Minimum direct gap, density and lattice parameter a for a set of crystals of space group R-3 that contain oxygen

Set out below are the minimum direct gap, density and lattice parameter a of 6 crystals of space group R-3 that contain oxygen. Every value was calculated with SIESTA, using PW91.

| crystal | minimum direct gap (eV) | density (g/cm³) | a (Å) |
|---|---|---|---|
| LaTaSn2O6 | 2.4 | 7.0 | 6.276 |
| LaTaPb2O6 | 2.7 | 8.7 | 6.213 |
| Ba2LaTaO6 | 3.7 | 7.0 | 6.190 |
| LaMg2TaO6 | 4.3 | 5.8 | 5.640 |
| Li2TaNbO6 | 2.9 | 5.8 | 5.235 |
| MgSiO3 | 5.8 | 3.7 | 4.800 |

The lattice parameter a and the density broadly rise together: where the one is larger, the other is usually higher as well. Compare LaTaSn2O6 with LaTaPb2O6. With 6.276 Å against 6.213 Å, LaTaSn2O6 has a larger lattice parameter a, yet its density of 7.0 g/cm³ is lower than the 8.7 g/cm³ of LaTaPb2O6.